### Electron affinity, minimum direct gap and surface energy of films that contain silicon

Below are electron affinity, minimum direct gap and surface energy for 11 films that contain silicon. All numbers come from PBE calculations run in VASP 6.6.1.

| crystal | crystal structure | film | electron affinity (eV) | minimum direct gap (eV) | surface energy (J/m²) |
|---|---|---|---|---|---|
| K2SiF6(110) | Fm-3m | 11.7 Å | 1.6 | 6.7 | 0.175 |
| SiO2(100) | rutile | 10.6 Å | 4.0 | 4.6 | 0.981 |
| Sc2Si2O7(110) | C2/m | 10.3 Å | 3.1 | 4.1 | 0.797 |
| Lu2Si2O7(110) | C2/m | 16.0 Å | 2.5 | 4.0 | 0.940 |
| Si2N2O(110) | Cmc2_1 | 9.4 Å | 3.1 | 3.7 | 1.808 |
| MgSiN2(11-20) | P3m1 | 6.2 Å | 3.1 | 1.8 | 0.916 |
| ZnAg2SiSe4(100) | I-4 | 6.0 Å | 4.0 | 1.8 | 0.338 |
| CaAl2Si2(11-20) | P-3m1 | 4.2 Å | 3.7 | 0.9 | 0.854 |
| Si3Ge2Sn2C3(11-20) | R3m | 3.6 Å | 4.0 | 0.8 | 0.643 |
| ZnSiSb2(11-20) | R3m | 4.3 Å | 4.4 | 0.7 | 0.333 |
| SiC3(11-20) | R3m | 4.3 Å | 4.2 | 0.5 | 1.622 |

At 4.4 eV, the electron affinity of ZnSiSb2(11-20) is the largest in the set, while K2SiF6(110) sits at the bottom with 1.6 eV. The electron affinity mostly runs against the minimum direct gap here, with some exceptions. SiO2(100) and MgSiN2(11-20) go against this: SiO2(100) has the larger minimum direct gap (4.6 eV against 1.8 eV), yet its electron affinity is larger, 4.0 eV against 3.1 eV.